I ran PBEsol calculations in VASP 6.6.1 for 17 crystals of three elements and collected their minimum direct gaps in the table below. Structure relaxation was done earlier, with PBE. The mean atomic mass in the table is not a calculated result. It follows from the formula.

| crystal | structure | minimum direct gap (eV) | mean atomic mass (u) |
|---|---|---|---|
| Li6TeO6 | R-3 | 2.64 | 20.4 |
| GaAl3N4 | P3m1 | 3.11 | 25.8 |
| ZnSiO3 | C2/m | 2.60 | 28.3 |
| Ca4ZnO5 | I4/mmm | 2.60 | 30.6 |
| CuBS2 | I-42d | 1.67 | 34.6 |
| YAlN2 | R3m | 2.35 | 36.0 |
| HfTi3O8 | C2/m | 1.84 | 37.5 |
| Sn2CO6 | C222 | 1.62 | 38.4 |
| Na5I2Cl3 | C2/m | 3.38 | 47.5 |
| LuGa3O6 | R3 | 2.76 | 48.0 |
| ScTaO4 | C2/c | 3.82 | 48.3 |
| HfTiO4 | P2/c | 3.08 | 48.4 |
| GeSnN2 | Ima2 | 1.46 | 54.8 |
| ZrHfO4 | P2_1/c | 3.61 | 55.6 |
| HfSnO4 | I4_1/a | 2.83 | 60.2 |
| LiBiO2 | R-3m | 1.36 | 62.0 |
| TaNO | P2_1/c | 2.10 | 70.3 |

I see no clear relation between mean atomic mass and minimum direct gap in this table. For LuGa3O6 I get a mean atomic mass of 48.0 u and for ScTaO4 one of 48.3 u, so nearly the same. Their minimum direct gaps, 2.76 eV and 3.82 eV, are clearly apart.